Here you'll find 18 crystals of the Cu3Au type. For each, the density of states near the Fermi level and lattice parameter a were calculated with MS2 in VASP.

```
crystal  DOS within 0.2 eV of the Fermi level (states/eV per atom)  a (Å)
Ag3Au                                                        0.260   4.06
Pt3Sn                                                        0.301   3.99
TaIr3                                                        0.324   3.88
Mg3Sn                                                        0.394   4.45
MnNi3                                                        0.463   3.52
VIr3                                                         0.476   3.79
Cu3Pt                                                        0.491   3.65
Ni3Si                                                        0.552   3.45
TaCo3                                                        0.575   3.59
CrIr3                                                        0.656   3.78
MnPt3                                                        0.720   3.87
Ir3Mo                                                        0.759   3.85
Nb3Si                                                        0.977   4.05
Nb3Sn                                                        0.984   4.21
Ni3P                                                         1.017   3.44
TaRu3                                                        1.077   3.86
Ti3Sn                                                        1.262   4.13
TaAg3                                                        1.738   4.10
```

- In this table, the density of states near the Fermi level and the lattice parameter a don't seem to be related in any clear way.
- The lattice parameter a ranges from 3.44 Å for Ni3P up to 4.45 Å for Mg3Sn.
- The mean lattice parameter a is 3.47 Å across the 3 crystals that contain nickel, compared with 3.95 Å across the others.